Results for crystals of two elements: density of states near the Fermi level and Fermi velocity

For 12 crystals of two elements, the density of states near the Fermi level and Fermi velocity were calculated with revPBE+SOC in FLEUR. The results are given in the following table. The calculations were performed on structures that had been relaxed beforehand with PBE. Unlike the other columns, the mean atomic mass derives from the chemical formula alone.

```
crystal               mean atomic mass (u)  DOS within 0.2 eV of the Fermi level (states/eV per atom)  mean Fermi velocity (×10⁵ m/s)
Cd2Pt (antifluorite)                   140                                                      0.325                           9.981
ZrN (rock salt)                         53                                                      0.342                           9.930
PtSn2 (fluorite)                       144                                                      0.360                           8.375
InAg (CsCl type)                       111                                                      0.392                          12.057
MoP (WC type)                           63                                                      0.402                           6.012
Ga2Pt (antifluorite)                   112                                                      0.413                           9.466
InAu (CsCl type)                       156                                                      0.414                          10.927
InNi (CsCl type)                        87                                                      0.476                           7.309
PtW (P4/mmm)                           189                                                      0.710                           4.390
TaRu (P4/mmm)                          141                                                      1.009                           4.712
RuW (P4/mmm)                           142                                                      1.010                           5.778
RuMo (P4/mmm)                           99                                                      1.091                           5.838
```

The highest density of states near the Fermi level in the table belongs to RuMo (1.091 states/eV per atom). The lowest belongs to Cd2Pt (0.325 states/eV per atom). In general, crystals with a higher density of states near the Fermi level have a lower Fermi velocity, although the relation is not strict. One exception is InAu, compared with PtSn2. Although the density of states near the Fermi level of InAu is higher (0.414 states/eV per atom against 0.360 states/eV per atom), its Fermi velocity (10.927 ×10⁵ m/s) is higher than that of PtSn2 (8.375 ×10⁵ m/s). A further exception concerns RuMo and PtW: RuMo has the higher density of states near the Fermi level (1.091 states/eV per atom against 0.710 states/eV per atom), yet its Fermi velocity (5.838 ×10⁵ m/s) is higher than that of PtW (4.390 ×10⁵ m/s). Averaged over the 3 crystals that contain ruthenium, the density of states near the Fermi level is 1.037 states/eV per atom. For the others, the average is 0.426 states/eV per atom.